## Results for the substitution energy and distance to the site's neighbours of point defects in crystals that contain oxygen

We calculated the substitution energy and distance to the site's neighbours of 13 point defects in crystals that contain oxygen with PBEsol, using the unnamed code, and collected the results in the table below.

\begin{tabular}{lrrrr}
\hline
crystal & crystal structure & defect & substitution energy (eV) & mean distance to neighbours (Å) \\
\hline
PbTiO3 & P4mm & Cd-doped, cell of 40 atoms & 8.8 & 2.2019 \\
Sr2TiO4 & I4/mmm & P-doped, cell of 35 atoms & 8.2 & 2.3353 \\
BiFeO3 & R3c & As-doped, cell of 30 atoms & 4.3 & 2.6164 \\
Li7TaO6 & R3 & Zn-doped, cell of 28 atoms & 3.9 & 2.1003 \\
Ba2ZrHfO6 & P4/mmm & Sc-doped, cell of 40 atoms & 2.7 & 2.1027 \\
Sr4SnO6 & R-3c & Sb-doped, cell of 44 atoms & 1.9 & 2.1522 \\
ZrHfGe2O8 & I-4 & Ga-doped, cell of 24 atoms & 1.6 & 1.8584 \\
MgZnO2 & R-3m & F-doped, cell of 28 atoms & 1.1 & 2.2577 \\
Ba3Nb2O8 & R-3m & Ta-doped, cell of 26 atoms & -0.4 & 1.8506 \\
NbVO5 & Cm & Ta-doped, cell of 28 atoms & -0.6 & 1.9898 \\
MgCo3O4 & P2/m & Fe-doped, cell of 32 atoms & -0.6 & 2.0869 \\
CaNi4O8 & R-3m & F-doped, cell of 26 atoms & -1.0 & 2.0948 \\
MgMn2O8 & – & W-doped, sheet, cell of 33 atoms & -1.5 & 1.7779 \\
\hline
\end{tabular}

A larger distance to the site's neighbours was, as a rule, accompanied by a higher substitution energy. Against this tendency, the distance to the site's neighbours of F-doped MgZnO2 (2.2577 Å) exceeded that of Zn-doped Li7TaO6 (2.1003 Å), while the substitution energy of F-doped MgZnO2, at 1.1 eV, was lower than that of Zn-doped Li7TaO6, at 3.9 eV. A further exception was found for F-doped CaNi4O8 and Ga-doped ZrHfGe2O8: F-doped CaNi4O8 had the larger distance to the site's neighbours (2.0948 Å against 1.8584 Å), yet its substitution energy of -1.0 eV was lower than the 1.6 eV of Ga-doped ZrHfGe2O8. For Zn-doped Li7TaO6 and F-doped CaNi4O8, the distance to the site's neighbours was almost equal (2.1003 Å against 2.0948 Å), whereas the substitution energy differed clearly (3.9 eV against -1.0 eV). Among these crystals, the distance to the site's neighbours was largest for As-doped BiFeO3, with 2.6164 Å, and smallest for W-doped MgMn2O8, with 1.7779 Å. The defects considered carried no charge, and their energies were given relative to the pure elements with which atoms were exchanged.